### Results for work function, density of states near the Fermi level, surface energy and maximum atomic spin moment of films that contain nickel

The work function, density of states near the Fermi level, surface energy and maximum atomic spin moment of 13 films that contain nickel were calculated with PBEsol by means of GPAW 26.7.0. The values are reported in the table below.

| crystal | crystal structure | film | work function (eV) | DOS within 0.2 eV of the Fermi level (states/eV per atom) | surface energy (J/m²) | max. spin moment of an atom (μB) |
|---|---|---|---|---|---|---|
| MnNiSb(110) | half-Heusler | 6.2 Å | 4.473 | 0.400 | 1.45 | 3.65 |
| MnNi2Sn(110) | Heusler | 4.2 Å | 4.461 | 0.790 | 1.51 | 3.58 |
| MnFe3NiPt(110) | P4mm | 3.6 Å | 4.706 | 1.159 | 2.71 | 3.47 |
| MnNiTe2(10-10) | P-3m1 | 6.9 Å | 4.566 | 0.604 | 0.51 | 3.42 |
| FeNi2Pt(110) | Imma | 4.2 Å | 5.243 | 1.086 | 2.08 | 2.94 |
| FeNi(100) | Pmmn | 7.5 Å | 4.285 | 1.069 | 2.70 | 2.88 |
| FeNi3(100) | Pmmn | 6.0 Å | 5.168 | 1.170 | 2.36 | 2.84 |
| CoNiCu(11-20) | P3m1 | 3.7 Å | 4.529 | 1.280 | 2.48 | 1.90 |
| FeNiB2(010) | Amm2 | 4.3 Å | 4.855 | 0.757 | 3.37 | 1.86 |
| Co2NiGe(110) | Heusler | 7.9 Å | 4.938 | 1.192 | 1.97 | 1.10 |
| NiPd(10-10) | R-3m | 5.4 Å | 4.910 | 1.671 | 2.06 | 0.93 |
| Ni3Pd(110) | Pmmm | 8.3 Å | 5.204 | 1.706 | 1.99 | 0.80 |
| NiCu(100) | C2/m | 8.1 Å | 5.164 | 1.160 | 1.95 | 0.40 |

Among the crystals listed, FeNiB2(010) has the highest surface energy, at 3.37 J/m², whereas the lowest surface energy, 0.51 J/m², belongs to MnNiTe2(10-10). Within this set of crystals, the surface energy shows no evident dependence on the density of states near the Fermi level. The mean surface energy is 2.64 J/m² among the 5 crystals that contain iron and 1.74 J/m² among the remaining ones.